Here we look at 15 crystals of three elements. Their refractive index at 589 nm with excitons and exciton binding energy were calculated with G0W0+BSE, using VASP, and are given in the table. All crystal structures come from an earlier relaxation with PBEsol. Only the mean atomic mass is not a calculated result here. It follows from the formula alone.

| crystal | refractive index at 589 nm, with excitons | mean atomic mass (u) | binding energy of the lowest direct exciton (eV) |
|---|---|---|---|
| NbAlF8 (Amm2) | 1.40 | 27 | 3.02 |
| SiC2N4 (Pn-3m) | 1.72 | 15 | 2.10 |
| NbGaF8 (Cmmm) | 1.51 | 31 | 1.82 |
| LiAlO2 (R-3m) | 1.74 | 16 | 0.67 |
| ScNbO4 (Cmmm) | 2.38 | 34 | 0.58 |
| Ca2MgO3 (Immm) | 1.87 | 25 | 0.65 |
| HfSi5N8 (I-4) | 2.33 | 31 | 0.41 |
| Li3PO4 (Pmn2_1) | 1.61 | 14 | 1.36 |
| TiSi3O8 (Cmmm) | 2.00 | 22 | 0.76 |
| ScCrO3 (R3c) | 2.14 | 29 | 2.25 |
| TaCu3S4 (P-43m) | 2.75 | 62 | 0.49 |
| ZrSi5N8 (I-4) | 2.37 | 25 | 0.43 |
| NbTlF8 (Amm2) | 1.69 | 45 | 1.12 |
| NbCu3S4 (P-43m) | 2.85 | 51 | 0.45 |
| ScNbF8 (Amm2) | 1.59 | 29 | 1.96 |

NbAlF8 comes out with the largest exciton binding energy in the table, 3.02 eV, while HfSi5N8 has the smallest, 0.41 eV. When we compare the refractive index at 589 nm with excitons with the exciton binding energy, we see that a higher refractive index at 589 nm with excitons usually comes with a smaller exciton binding energy. One case that goes against this is ScCrO3 compared with NbTlF8. With a refractive index at 589 nm with excitons of 2.14 against 1.69, ScCrO3 has the higher refractive index at 589 nm with excitons, but its exciton binding energy of 2.25 eV is larger than the 1.12 eV of NbTlF8.